The mean nearest-neighbour distance and formation energy of 18 crystals of three elements are given below. These values come from calculations with PBE in the unnamed plane-wave code.

| crystal | mean nearest-neighbour distance (Å) | formation energy (eV/atom) |
|---|---|---|
| Ge3PbO8 (Cmmm) | 1.9386 | -1.3112 |
| MgRuO3 (R3c) | 1.9982 | -1.6015 |
| NbMoO4 (Cmmm) | 2.0093 | -2.1559 |
| HfNbO4 (C2/m) | 2.0209 | -2.9576 |
| Cr2CN (P4/mmm) | 2.0482 | -0.1172 |
| ZrWO4 (Pc) | 2.0560 | -2.4525 |
| HfWO4 (Pc) | 2.0573 | -2.4600 |
| GaBiO3 (R-3c) | 2.0778 | -1.4073 |
| Nb3Ru2N5 (R-3m) | 2.1514 | -0.3307 |
| Mn2CoO3 (P-3m1) | 2.1801 | -1.0374 |
| Ta7NbC8 (C2/m) | 2.2328 | -0.6569 |
| HfSi4Ge5 (I-4m2) | 2.4497 | 0.1747 |
| Pt6Si5Ge (Pm) | 2.4569 | -0.5660 |
| MoSiGe (Pmn2_1) | 2.5566 | -0.2972 |
| Ti2CuPt (P4/mmm) | 2.6999 | -0.4617 |
| TiTaAl8 (P2/m) | 2.7899 | -0.0770 |
| ZnCd2Pd (Pmm2) | 2.8195 | -0.2131 |
| MgTl2As2 (R-3m) | 2.8526 | -0.0834 |

Next we compare the formation energy with the mean nearest-neighbour distance. Crystals with a higher formation energy mostly have a larger mean nearest-neighbour distance as well. An example against the trend is Cr2CN compared with Ta7NbC8. With -0.1172 eV/atom against -0.6569 eV/atom, Cr2CN has the higher formation energy. Its mean nearest-neighbour distance, however, is smaller: 2.0482 Å against 2.2328 Å. We find the same kind of exception for Ge3PbO8 and HfWO4. Here Ge3PbO8 has the higher formation energy, -1.3112 eV/atom compared with -2.4600 eV/atom. Its mean nearest-neighbour distance should then follow the tendency. Instead, the mean nearest-neighbour distance of Ge3PbO8 is smaller, at 1.9386 Å compared with 2.0573 Å for HfWO4. For MgTl2As2 the mean nearest-neighbour distance is 2.8526 Å, the largest value in the table. For Ge3PbO8 it is 1.9386 Å, the smallest value.